**Calculated shear modulus, Grüneisen parameter and lattice parameter c of crystals of space group R32**

Here we look at 7 crystals of space group R32. For each one, PET-OMAD-S calculations in UPET gave the shear modulus, Grüneisen parameter and lattice parameter c shown in the table.

| crystal | shear modulus (GPa) | Grüneisen parameter at 300 K | c (Å) |
|---|---|---|---|
| TaV2N3 | 222.93 | 1.56 | 8.138 |
| TaNb2N3 | 192.90 | 1.66 | 8.579 |
| Mo3PC2 | 165.90 | 1.49 | 8.876 |
| TaW2N3 | 156.97 | 2.00 | 8.620 |
| Mo3P2C | 134.38 | 1.57 | 9.209 |
| Ni3S2 | 59.67 | 1.51 | 6.995 |
| Ni3Se2 | 51.92 | 1.66 | 7.112 |

The Grüneisen parameter ranges from 1.49 for Mo3PC2 up to 2.00 for TaW2N3. In this table, Grüneisen parameter and shear modulus show no clear relation. The 3 crystals that contain tantalum have a mean Grüneisen parameter of 1.74, the others one of 1.56.